## Calculated density of states near the Fermi level and net spin moment per atom for crystals that contain copper

The table below gives the density of states near the Fermi level and net spin moment per atom of 6 crystals that contain copper, calculated with PBEsol in VASP 6.6.1. The mean atomic mass in the table follows from the chemical formula alone.

| crystal | DOS within 0.2 eV of the Fermi level (states/eV per atom) | mean atomic mass (u) | net moment per atom (μB) |
|---|---|---|---|
| NbCo3Cu3Os (P-4m2) | 1.10 | 81.32 | 0.375 |
| ZnCo3NiCu3 (P-6m2) | 0.83 | 61.44 | 0.614 |
| CoCu8 (I4/mmm) | 0.71 | 63.03 | 0.119 |
| CoCu2Pt (P4mm) | 0.67 | 95.28 | 0.461 |
| BaCuO2 (Pmma) | 0.66 | 58.22 | 0.084 |
| LiCu2F6 (P321) | 0.46 | 27.56 | 0.101 |

In most cases, a crystal whose density of states near the Fermi level is higher also has a larger net spin moment per atom. For NbCo3Cu3Os and ZnCo3NiCu3, the relation is reversed. The density of states near the Fermi level of NbCo3Cu3Os is higher (1.10 states/eV per atom against 0.83 states/eV per atom), but its net spin moment per atom is smaller (0.375 μB against 0.614 μB). The density of states near the Fermi level of CoCu2Pt, 0.67 states/eV per atom, is close to the 0.66 states/eV per atom of BaCuO2. Their values of the net spin moment per atom are well apart, 0.461 μB and 0.084 μB.